For 15 crystals that contain phosphorus, the table gives volume per atom, density and formation energy as calculated with PET-OMAD-S in UPET. Only the formula is needed for the mean atomic mass, so this column is not a calculated result.

| crystal | structure | volume per atom (Å³) | density (g/cm³) | mean atomic mass (u) | formation energy (eV/atom) |
|---|---|---|---|---|---|
| Al3GaP2N2 | I4/mmm | 12.667 | 3.9 | 30.1 | −0.14 |
| Al2B4P3N3 | Cm | 13.010 | 2.5 | 19.3 | −0.37 |
| Li2AgP | P6_3/mmc | 15.050 | 4.2 | 38.2 | −0.51 |
| ScAl2P3 | P-6m2 | 16.748 | 3.2 | 32.0 | −0.71 |
| LaIrP | I4_1md | 20.238 | 9.9 | 120.7 | −1.19 |
| Ca2As5P | Cm | 21.771 | 4.6 | 60.7 | −0.59 |
| Al3GaAs3P | R3m | 22.206 | 3.8 | 50.8 | −0.42 |
| Li3PSe4 | I-42m | 22.434 | 3.4 | 46.0 | −0.75 |
| Ga4SbAsP2 | Cm | 22.674 | 4.9 | 67.2 | −0.27 |
| Y4As3P | Pm-3m | 23.360 | 5.4 | 76.4 | −1.61 |
| ZrWPBr | Pmm2 | 23.868 | 6.7 | 96.5 | −0.44 |
| Zn4Cd2Hg2P4Br3Cl | Fmm2 | 25.390 | 5.3 | 80.4 | −0.39 |
| AlIn3SbP3 | Pmm2 | 26.125 | 4.7 | 73.3 | −0.20 |
| In4SbAsP2 | P-42m | 28.244 | 5.3 | 89.7 | −0.14 |
| In6Sb3AsP2 | P31m | 30.285 | 5.4 | 99.3 | −0.09 |

As a rule, a higher density goes with a higher mean atomic mass in this table. Al3GaP2N2 runs against this: its density is higher than that of Li3PSe4 (3.9 g/cm³ against 3.4 g/cm³), yet its mean atomic mass, 30.1 u, is lower than the 46.0 u of Li3PSe4. Why is Li3PSe4 less dense than Al3GaP2N2 despite its heavier atoms? Its volume per atom is 22.434 Å³, against 12.667 Å³ for Al3GaP2N2, and since density is mean atomic mass over volume per atom, this larger volume is the reason. The 5 crystals that contain aluminium have a mean density of 3.6 g/cm³, the others one of 5.5 g/cm³. Looking at the density alone, the range runs from 2.5 g/cm³ for Al2B4P3N3 to 9.9 g/cm³ for LaIrP.